### Table of density and mean nearest-neighbour distance for crystals that contain silicon

Listed below are the density and mean nearest-neighbour distance of 16 crystals that contain silicon, each computed at the PBE level with VASP. Calculations of this kind do not show whether all of these crystals can be made, and some of them exist only on paper.

| crystal | structure | density (g/cm³) | mean nearest-neighbour distance (Å) |
|---|---|---|---|
| Si5Ge3Sn3C5 | R3m | 4.815 | 2.09 |
| MoSiC | I4mm | 6.261 | 2.23 |
| Si3Ge5 | P-43m | 4.155 | 2.43 |
| Pt2Ir2Si3Ge | Pm | 12.640 | 2.43 |
| Pd2Pt4Si3 | Amm2 | 13.507 | 2.46 |
| Na2CoSiO4 | C2/m | 4.124 | 1.99 |
| Ir2SiGe | P2_1 | 14.132 | 2.51 |
| Zr3WSi5Ge3 | P2 | 6.874 | 2.65 |
| HfTiSi2O8 | P1 | 2.904 | 1.72 |
| Ru2MoSi4Ge2 | Cm | 7.079 | 2.49 |
| LiFe3Co3Si2Ge2 | R3m | 6.894 | 2.38 |
| PdPtSi | P4/nmm | 11.583 | 2.48 |
| NiPtSiGe | Pmc2_1 | 10.090 | 2.36 |
| Si2GeSnSe8 | P3 | 3.163 | 2.33 |
| CePt2Si2 | P4/nmm | 10.931 | 2.60 |
| Si5C | P31m | 2.551 | 2.10 |

When the crystals were compared pairwise, the one with the larger mean nearest-neighbour distance usually also had the higher density. Compared with Pt2Ir2Si3Ge, Zr3WSi5Ge3 had a larger mean nearest-neighbour distance (2.65 Å against 2.43 Å) but a lower density (6.874 g/cm³ against 12.640 g/cm³), contrary to the trend. With 14.132 g/cm³, Ir2SiGe showed the highest density of all entries. At the other end, the density of Si5C was 2.551 g/cm³. The 5 crystals that contain platinum had a mean density of 11.750 g/cm³, compared with 5.723 g/cm³ for the remainder. For Ir2SiGe and Ru2MoSi4Ge2, the mean nearest-neighbour distance was almost equal, 2.51 Å versus 2.49 Å, while the density was 14.132 g/cm³ for Ir2SiGe and 7.079 g/cm³ for Ru2MoSi4Ge2.